# Computed formation energy and net spin moment per atom for a set of crystals of three elements

This section collects the formation energy and net spin moment per atom of 13 crystals of three elements. Every value was obtained from PBEsol calculations carried out in VASP.

```
crystal            formation energy (eV/atom)  net moment per atom (μB)
Ni3Ag4Rh (R3m)                         0.2326                     0.193
LaMn2Ag3 (P6/mmm)                      0.1505                     1.191
MnNi2Mo (Pmmm)                         0.0012                     0.000
Li3GdAg4 (Im-3m)                      −0.0943                     0.911
MgFeTe2 (P3m1)                        −0.1414                     0.908
ZrFeH2 (Cmmm)                         −0.3274                     0.053
CoHg3O4 (Pm)                          −0.3925                     0.000
Al8Co3Ni5 (Pmmm)                      −0.6527                     0.071
CeCuSb2 (P4/nmm)                      −0.6566                     0.105
KMnSe2 (R3m)                          −0.6791                     1.000
GdYP2 (R-3m)                          −1.6600                     1.741
Hf3VN4 (P4/mmm)                       −1.7435                     0.135
LiIrF6 (R-3)                          −1.8791                     0.250
```

The formation energy ranges from −1.8791 eV/atom for LiIrF6 to 0.2326 eV/atom for Ni3Ag4Rh. The formation energy and the net spin moment per atom do not appear to be related in any consistent way for these crystals.